# Calculated maximum zone-centre phonon frequency without LO shift, density, minimum optical phonon frequency and mean nearest-neighbour distance of crystals that contain platinum

Calculations with HSE06 in the unnamed plane-wave code gave the maximum zone-centre phonon frequency without LO shift, density, minimum optical phonon frequency and mean nearest-neighbour distance of 16 crystals that contain platinum, which are listed here.

\begin{tabular}{lrrrr}
\hline
crystal & max. phonon at Γ, no LO shift (cm⁻¹) & density (g/cm³) & min. optical phonon at Γ (cm⁻¹) & mean nearest-neighbour distance (Å) \\
\hline
PtRu (P4/nmm) & 254.1 & 17.38 & 95.25 & 2.6331 \\
PtRu2 (Immm) & 212.8 & 15.87 & 127.54 & 2.6145 \\
PdPtSi (half-Heusler) & 320.2 & 11.98 & 179.84 & 2.4572 \\
Al3Pt (Cu3Au type) & 347.5 & 7.68 & 98.60 & 2.7632 \\
PtSiGe (half-Heusler) & 249.1 & 9.68 & 63.13 & 2.5445 \\
Fe2PtSi (F-43m) & 257.1 & 10.79 & 179.90 & 2.5575 \\
Al3Pt2 (P-3m1) & 359.9 & 9.84 & 114.54 & 2.5151 \\
CoPtO2 (R-3m) & 776.0 & 11.69 & 170.25 & 1.9146 \\
Pd3PtSi8 (Pm-3m) & 384.4 & 6.44 & 57.47 & 2.4899 \\
PdPt3 (I4/mmm) & 206.7 & 19.12 & 63.50 & 2.7498 \\
Ag3Pt (I4/mmm) & 174.6 & 12.76 & 107.46 & 2.8652 \\
Au2Pt (Immm) & 136.5 & 19.55 & 82.29 & 2.8488 \\
PtRu3 (Cu3Au type) & 193.0 & 15.16 & 138.72 & 2.6822 \\
PtMo (Pmma) & 229.8 & 16.22 & 99.79 & 2.7122 \\
V2Zn5Pt (C222) & 241.4 & 8.72 & 11.53 & 2.7041 \\
VPt (Pmma) & 253.1 & 14.79 & -42.64 & 2.6521 \\
\hline
\end{tabular}

- Au2Pt shows the highest density, 19.55 g/cm³, while Pd3PtSi8 shows the lowest density, 6.44 g/cm³.
- The maximum zone-centre phonon frequency without LO shift is mostly lower where the density is higher, though not in every case.
- PtRu and Ag3Pt run against this tendency: PtRu has the higher density (17.38 g/cm³ against 12.76 g/cm³), yet its maximum zone-centre phonon frequency without LO shift is higher (254.1 cm⁻¹ against 174.6 cm⁻¹).
- PdPtSi and V2Zn5Pt form a further exception: PdPtSi has the higher density (11.98 g/cm³ against 8.72 g/cm³), yet its maximum zone-centre phonon frequency without LO shift is higher than that of V2Zn5Pt (320.2 cm⁻¹ against 241.4 cm⁻¹).
- For the 4 crystals that contain silicon, the mean density is 9.72 g/cm³. For the remaining crystals it is 14.06 g/cm³.

Imaginary phonon frequencies appear in the table as negative values. Their presence means that the structure is not stable in this form.